This brief covers 16 crystals of space group C2/m. Their transverse speed of sound, heat capacity at 300 K and Poisson's ratio were calculated with PET-OMAD-S, run in UPET.

| crystal | transverse speed of sound (km/s) | isobaric heat capacity at 300 K (J/(K·mol of atoms)) | Poisson's ratio |
|---|---|---|---|
| AlGa2Cu3O6 | 3.210 | 19 | 0.337 |
| NbSb2 | 2.791 | 24 | 0.232 |
| NaLi2Rh3O6 | 3.048 | 20 | 0.301 |
| BaMg2SbAs | 2.503 | 24 | 0.227 |
| TiO2 | 4.053 | 19 | 0.351 |
| YTlTeS | 1.853 | 25 | 0.259 |
| NbP2 | 4.029 | 22 | 0.246 |
| Ca6As2PI3 | 2.296 | 25 | 0.235 |
| AlNi | 3.442 | 23 | 0.300 |
| Na2LiY3S6 | 2.905 | 24 | 0.252 |
| Sc2Si2O7 | 4.534 | 17 | 0.314 |
| Y2Si2O7 | 3.835 | 17 | 0.315 |
| K3La2YTe6 | 1.632 | 25 | 0.286 |
| ScAlN2 | 4.753 | 18 | 0.302 |
| Ba3SrLi4P4 | 2.808 | 23 | 0.197 |
| NaLi2Y3S6 | 2.944 | 24 | 0.236 |

- On the whole, the heat capacity at 300 K falls as the Poisson's ratio rises.
- Compare YTlTeS with Ba3SrLi4P4: the Poisson's ratio is 0.259 against 0.197, so higher for YTlTeS, while the heat capacity at 300 K of YTlTeS is higher, 25 J/(K·mol of atoms) against 23 J/(K·mol of atoms).
- The Poisson's ratio is almost equal for AlNi and ScAlN2, at 0.300 and 0.302, yet their heat capacity at 300 K differs clearly, 23 J/(K·mol of atoms) against 18 J/(K·mol of atoms).
- Of all the entries, TiO2 has the highest Poisson's ratio, at 0.351. The lowest Poisson's ratio, 0.197, is found for Ba3SrLi4P4.
- Averaged over the 5 crystals that contain oxygen, the Poisson's ratio is 0.324. The remaining crystals average 0.252.